# Results of a calculation of ionisation energy, mean nearest-neighbour distance and electron affinity for films with (010) faces that contain nitrogen

The following table gives calculated values of ionisation energy, mean nearest-neighbour distance and electron affinity for 7 films with (010) faces that contain nitrogen. The calculations were carried out in VASP at the PBEsol level.

```
crystal         crystal structure                     film  ionisation energy (eV)  mean nearest-neighbour distance (Å)  electron affinity (eV)
GaAl3N4(010)                   Cm                    4.7 Å                     5.5                               1.8334                     3.6
Al2GaInN4(010)                 Cm                    8.1 Å                     5.5                               1.8920                     4.1
InAlN2(010)                Pna2_1                   16.6 Å                     5.6                               1.9332                     4.3
ScGa2InN4(010)                  –  12 Å, Sc at the surface                     3.5                               1.9836                     2.5
ScInN2(010)                Pmc2_1                   12.2 Å                     5.3                               2.0745                     4.1
ScGaIn2N4(010)                  –   9 Å, Ga at the surface                     4.7                               2.1949                     4.4
Sr2ZrHfN4(010)               C2/m                    5.0 Å                     2.7                               2.2463                     2.5
```

As a rule, though not without exceptions, the crystals with a larger mean nearest-neighbour distance are those with a lower ionisation energy. Not all crystals follow the trend, as InAlN2(010) and GaAl3N4(010) show. The mean nearest-neighbour distance is larger for InAlN2(010) (1.9332 Å versus 1.8334 Å), but the ionisation energy of InAlN2(010), 5.6 eV, is higher than that of GaAl3N4(010), 5.5 eV. Within the table, InAlN2(010) has the highest ionisation energy, at 5.6 eV, while Sr2ZrHfN4(010) has the lowest, at 2.7 eV.